For 13 crystals of space group P3m1 that contain oxygen I computed the formation energy, volume per atom and density with PBEsol in VASP, and the results are collected in the table below. The mean atomic mass given in the table is derived from the formula alone.

```
crystal    formation energy (eV/atom)  volume per atom (Å³)  density (g/cm³)  mean atomic mass (u)
InAgTeO                       −0.4020                  22.1             6.88                    92
MgCdHg4O6                     −0.7446                  16.3             8.77                    86
CdSiCO                         0.2680                  13.9             5.04                    42
WMoTeO9                       −1.6742                  13.6             5.60                    46
FeCoO2                        −0.7408                   9.3             6.55                    37
AlAuO2                        −1.3641                  12.8             8.31                    64
AlCuO2                        −1.6859                  10.9             4.65                    31
ScAgSO                        −1.5175                  17.4             4.78                    50
MgZnSn2O4                     −1.4666                  15.1             5.39                    49
Mg3Zn5O8                      −1.9494                  11.9             4.62                    33
LaYGa2O6                      −2.4399                  12.2             6.31                    46
CoHg5O6                       −0.2718                  15.9            10.05                    96
BeCd3O4                       −1.2401                  13.7             6.20                    51
```

As a rough rule in this table, the mean atomic mass is higher for crystals whose volume per atom is larger, although not every pair follows it. One pair that goes against the trend is CdSiCO and AlAuO2. The volume per atom is 13.9 Å³ for CdSiCO and 12.8 Å³ for AlAuO2, while the mean atomic mass is 42 u and 64 u, so the mean atomic mass of CdSiCO is lower despite its larger volume per atom. Of all the entries, InAgTeO shows the largest volume per atom (22.1 Å³) and FeCoO2 the smallest (9.3 Å³).